### Band gap and ionisation energy of films that contain cadmium

For 19 films that contain cadmium, band gap and ionisation energy were computed. The method was HSE06@PBE, and the program was GPAW 26.7.0. The table shows the results. These calculations start from structures relaxed with another method, r2SCAN.

| crystal | crystal structure | film | band gap (eV) | ionisation energy (eV) |
|---|---|---|---|---|
| CdHClO(11-20) | P6_3mc | 7.3 Å | 4.6 | 8.40 |
| CdS(110) | zinc blende | 6.2 Å | 2.6 | 6.54 |
| CsCdBr3(10-10) | P6_3/mmc | 19.8 Å | 4.1 | 6.53 |
| Cd3SeS2(100) | Imm2 | 4.2 Å | 2.9 | 6.52 |
| ZnCdSe2(11-20) | P3m1 | 10.3 Å | 2.4 | 6.31 |
| MgCdS2(11-20) | R-3m | 3.8 Å | 2.5 | 6.28 |
| ZnCdSeS(010) | Pmc2_1 | 14.1 Å | 2.3 | 6.28 |
| Cd3Se2S(100) | I-4m2 | 6.5 Å | 2.3 | 6.25 |
| ZnCd2SeS2(100) | I-4m2 | 6.1 Å | 2.4 | 6.23 |
| MgCd2Te2Se(010) | Cm | 4.5 Å | 3.0 | 6.22 |
| ZnCd2TeSe2(11-20) | P3m1 | 8.8 Å | 2.2 | 6.07 |
| CdGeP2(110) | I-42d | 4.0 Å | 1.9 | 6.03 |
| ZnCdTeSe(11-20) | R3m | 6.5 Å | 2.3 | 5.96 |
| Cd3TeSe2(10-10) | P6_3mc | 3.8 Å | 2.2 | 5.83 |
| ZnCd2Te3(100) | Imm2 | 8.9 Å | 2.2 | 5.71 |
| CdPbSeS(11-20) | R3m | 4.0 Å | 2.5 | 5.65 |
| ZnCdHgTe3(010) | Imm2 | 9.0 Å | 1.8 | 5.51 |
| BaCd2As2(10-11) | P-3m1 | 13.9 Å | 0.9 | 4.64 |
| Cs4CdAsP(11-20) | R3m | 9.3 Å | 0.9 | 2.79 |

CdHClO(11-20) has the highest ionisation energy in the table, 8.40 eV. The lowest ionisation energy belongs to Cs4CdAsP(11-20), with 2.79 eV. Crystals with a higher ionisation energy mostly have a larger band gap as well.

ZnCdSe2(11-20) does not follow this. Its ionisation energy is higher than that of MgCd2Te2Se(010), 6.31 eV against 6.22 eV. Yet its band gap is smaller: 2.4 eV against 3.0 eV. CdS(110) and CsCdBr3(10-10) almost match in ionisation energy (6.54 eV, 6.53 eV). In band gap they differ clearly (2.6 eV, 4.1 eV).